## Density and volume per atom of crystals of space group Pm-3m

For 10 crystals of space group Pm-3m I ran BLYP calculations in VASP to get the density and volume per atom. The values are in the table. Unlike the other columns, the mean atomic mass is not computed but read off the formula.

```
crystal	mean atomic mass (u)	density (g/cm³)	volume per atom (Å³)
Au	196.97	14.6	22.5
Ru	101.07	10.1	16.7
Pb	207.20	9.2	37.4
Fe	55.84	6.7	13.9
Cr	52.00	6.5	13.3
Zr	91.22	5.8	26.0
As	74.92	5.6	22.1
V	50.94	5.6	15.2
Sr3SnO	79.51	4.6	28.8
CaH4	8.82	1.0	15.4
```

I get the smallest volume per atom for Cr (13.3 Å³) and the largest volume per atom for Pb (37.4 Å³). On the whole the volume per atom goes up with the mean atomic mass, with some exceptions. Compare Au and Sr3SnO. The mean atomic mass of Au is higher (196.97 u against 79.51 u), and still its volume per atom is smaller (22.5 Å³ against 28.8 Å³).